# Calculated change in volume per atom and maximum gap near the Fermi level of point defects in crystals that contain antimony

Here I report calculated change in volume per atom and maximum gap near the Fermi level for 11 point defects in crystals that contain antimony. All values come from LDA calculations carried out in CP2K.

\begin{tabular}{lrrrr}
\hline
crystal & crystal structure & defect & change in volume (\%) & max. gap near the Fermi level (eV) \\
\hline
Al3GaIn2Sb6 & Cm & 8.33\% Te & 1.5 & 0.383 \\
AlSb & zinc blende & Cd-doped, cell of 54 atoms & 0.5 & 1.077 \\
Sb2SeSI2 & Pmc2\_1 & Te-doped, cell of 24 atoms & 1.9 & 0.985 \\
Sb2TeSe2 & R3m & 25\% I, −1\% biaxial strain in the (0001) plane & 1.4 & 0.261 \\
Cs2AgSbBr6 & Fm-3m & Se-doped, cell of 30 atoms & -1.4 & 0.440 \\
Sb2Te2Se & P-1 & Br-doped, cell of 30 atoms & 1.1 & 0.239 \\
Al2SbAs & F-43m & 25\% Si & -0.3 & 0.609 \\
Sb2S3 & Pnma & 8.33\% P & -0.7 & 0.654 \\
Sb2TeSeS & R3m & P-doped, −1.5\% biaxial strain in the (0001) plane, cell of 35 atoms & -0.4 & 0.298 \\
BSb & zinc blende & C-doped, cell of 54 atoms & -0.4 & 0.367 \\
Al5InSb6 & Pm & 8.33\% Sn & 0.0 & 0.855 \\
\hline
\end{tabular}

- Of all entries, Te-doped Sb2SeSI2 has the largest change in volume per atom (1.9 %) and Se-doped Cs2AgSbBr6 the smallest (−1.4 %).
- In these data, knowing the change in volume per atom of a crystal says little about its maximum gap near the Fermi level.
- Averaged over the 4 crystals that contain selenium, the change in volume per atom is 1.0 %. The remaining crystals average −0.1 %.